**Maximum atomic spin moment and maximum gap near the Fermi level across a set of point defects in crystals that contain oxygen**

The table lists the maximum atomic spin moment and maximum gap near the Fermi level of 10 point defects in crystals that contain oxygen, all calculated with PBE in Quantum ESPRESSO 7.5. Structures used here come from an earlier relaxation with PBEsol.

\begin{tabular}{lrrrr}
\hline
crystal & crystal structure & defect & max. spin moment of an atom (μB) & max. gap near the Fermi level (eV) \\
\hline
MgZn5O6 & P3m1 & 5.56\% N & 0.450 & 1.1 \\
Sr4PtO6 & R-3c & Rh-doped, cell of 44 atoms & 0.439 & 2.1 \\
LaYNb2O8 & C2 & Mo-doped, cell of 24 atoms & 0.419 & 2.5 \\
NaHO & P2\_1/m & 25\% F, +0.75\% biaxial strain in the (010) plane & 0.337 & 2.4 \\
ScTaO4 & I4\_1md & W-doped, cell of 36 atoms & 0.334 & 2.7 \\
WMoO6 & P4/n & 4.17\% N & 0.322 & 0.4 \\
ZrO2 & P4\_2/nmc & 12.5\% Ta & 0.292 & 3.9 \\
Si3GeO8 & P-4 & Al-doped, cell of 24 atoms & 0.135 & 4.9 \\
Sc2GaInO6 & R3 & Cd-doped, cell of 40 atoms & 0.118 & 3.4 \\
LiNbO3 & R-3 & Hf-doped, cell of 40 atoms & 0.080 & 3.9 \\
\hline
\end{tabular}

- Of all entries, MgZn5O6 with 5.56% N shows the largest maximum atomic spin moment and Hf-doped LiNbO3 the smallest, with 0.450 μB and 0.080 μB respectively.
- The maximum atomic spin moment and the maximum gap near the Fermi level tend to move in opposite directions: crystals with a larger maximum atomic spin moment mostly show a smaller maximum gap near the Fermi level.
- The tendency does not hold for Mo-doped LaYNb2O8 and WMoO6 with 4.17% N. Of the two, Mo-doped LaYNb2O8 has the larger maximum atomic spin moment (0.419 μB against 0.322 μB), while its maximum gap near the Fermi level is larger: 2.5 eV against 0.4 eV.